**Longitudinal speed of sound, shear modulus and density of crystals of space group P-3m1 that contain palladium**

The table lists 9 crystals of space group P-3m1 that contain palladium. For each one it gives the longitudinal speed of sound, shear modulus and density. All values were calculated with PET-OMat-S in UPET.

\begin{tabular}{lrrr}
\hline
crystal & longitudinal speed of sound (km/s) & shear modulus (GPa) & density (g/cm³) \\
\hline
Ag2Au3Pd4Sn3 & 3.2 & 12 & 12.1 \\
CuPd3Sn4 & 3.6 & 20 & 8.7 \\
NiPd5Te6 & 3.7 & 21 & 8.8 \\
In2Pd9Sn & 4.2 & 40 & 11.0 \\
CoPdSn2 & 4.3 & 42 & 8.9 \\
Mn2Pd & 4.4 & 60 & 8.2 \\
NiPd5 & 4.5 & 46 & 11.2 \\
Co3Pd2 & 5.1 & 62 & 10.1 \\
Al2PdSi2 & 5.6 & 30 & 4.1 \\
\hline
\end{tabular}

Compare the shear modulus and longitudinal speed of sound columns. Mostly, where the shear modulus is higher, the longitudinal speed of sound is higher too. Compare Mn2Pd (shear modulus 60 GPa, longitudinal speed of sound 4.4 km/s) with Al2PdSi2 (shear modulus 30 GPa, longitudinal speed of sound 5.6 km/s). Mn2Pd has the higher shear modulus, yet the lower longitudinal speed of sound. Group the crystals by whether they contain tin. The 4 that do have a mean longitudinal speed of sound of 3.8 km/s. Those that do not have a mean of 4.7 km/s. Al2PdSi2 has the highest longitudinal speed of sound in the table, with 5.6 km/s. Ag2Au3Pd4Sn3 has the lowest longitudinal speed of sound, with 3.2 km/s.